## A look at mean nearest-neighbour distance and surface energy in films that contain cobalt

The table below lists the mean nearest-neighbour distance and surface energy of 17 films that contain cobalt, all calculated with PET-OMat-S in UPET 0.3.1.

| crystal | crystal structure | film | mean nearest-neighbour distance (Å) | surface energy (J/m²) |
|---|---|---|---|---|
| LaCo2As2(101) | I4/mmm | 7.5 Å | 2.44 | 0.877 |
| CoSi2(111) | fluorite | 15.5 Å | 2.31 | 1.280 |
| Co2Ge(010) | Pnma | 7.6 Å | 2.38 | 1.818 |
| FeCo4(001) | Immm | 6.3 Å | 2.39 | 2.428 |
| AlCo2(11-20) | P-3m1 | 5.9 Å | 2.41 | 2.083 |
| Co3NiCu(010) | Imm2 | 3.5 Å | 2.39 | 2.276 |
| Fe2CoNi(100) | I-4m2 | 7.0 Å | 2.45 | 2.442 |
| CoCuSn2(11-20) | P-3m1 | 4.0 Å | 2.52 | 0.961 |
| FeCo(010) | Cmmm | 10.0 Å | 2.43 | 2.297 |
| FeCoNi(100) | Imm2 | 4.9 Å | 2.40 | 2.379 |
| LaAl4Co(001) | Pmma | 13.8 Å | 2.56 | 0.942 |
| Co3Se4(001) | C2/m | 15.8 Å | 2.33 | 1.030 |
| MnCo2Ge(110) | Heusler | 6.0 Å | 2.43 | 1.910 |
| CoNiAs2(11-20) | P-3m1 | 7.2 Å | 2.32 | 1.004 |
| CoAg(10-10) | R-3m | 4.6 Å | 2.45 | 1.025 |
| CoRh(11-20) | WC type | 3.9 Å | 2.43 | 2.348 |
| Al6CoNiRu(11-20) | P3m1 | 6.0 Å | 2.42 | 1.404 |

No crystal in the table exceeds the surface energy of Fe2CoNi(100), at 2.442 J/m², and none falls below that of LaCo2As2(101), at 0.877 J/m². There is no clear trend linking surface energy and mean nearest-neighbour distance among these crystals. The 4 crystals that contain iron have a mean surface energy of 2.386 J/m², compared with 1.458 J/m² for the rest.